### A table of minimum direct gaps for crystals that contain fluorine

Collected here are 12 crystals that contain fluorine together with their minimum direct gaps, as calculated in GPAW 26.7.0 with r2SCAN. Before these calculations, the structures were relaxed with PBE, which is not the method used for the values themselves. Only the mean atomic mass is not a calculated result. It is obtained from the formula.

\begin{tabular}{lrrr}
\hline
crystal & structure & minimum direct gap (eV) & mean atomic mass (u) \\
\hline
CaSnF6 & R-3 & 6.29 & 34 \\
Rb2ZrF6 & P-3m1 & 7.54 & 42 \\
Ba2Hf2N3F3 & P-4m2 & 2.58 & 73 \\
K2ClF & P4/mmm & 5.62 & 33 \\
LuScF6 & P-3m1 & 6.21 & 42 \\
CaZnF4 & I4\_1/a & 5.77 & 30 \\
Na2ClF & P4/mmm & 5.92 & 25 \\
Sr3CdF8 & Pm-3m & 5.57 & 44 \\
Rb2SnF6 & P-3m1 & 6.08 & 45 \\
LiF & rock salt & 9.83 & 13 \\
MgF2 & rutile & 7.80 & 21 \\
CsTlBrF & P4mm & 3.11 & 109 \\
\hline
\end{tabular}

The minimum direct gap ranges from 2.58 eV for Ba2Hf2N3F3 up to 9.83 eV for LiF. On the whole, the mean atomic mass is lower where the minimum direct gap is larger, although the rule is not strict. One exception is Rb2ZrF6, which has a larger minimum direct gap than Na2ClF (7.54 eV against 5.92 eV) but a higher mean atomic mass (42 u against 25 u).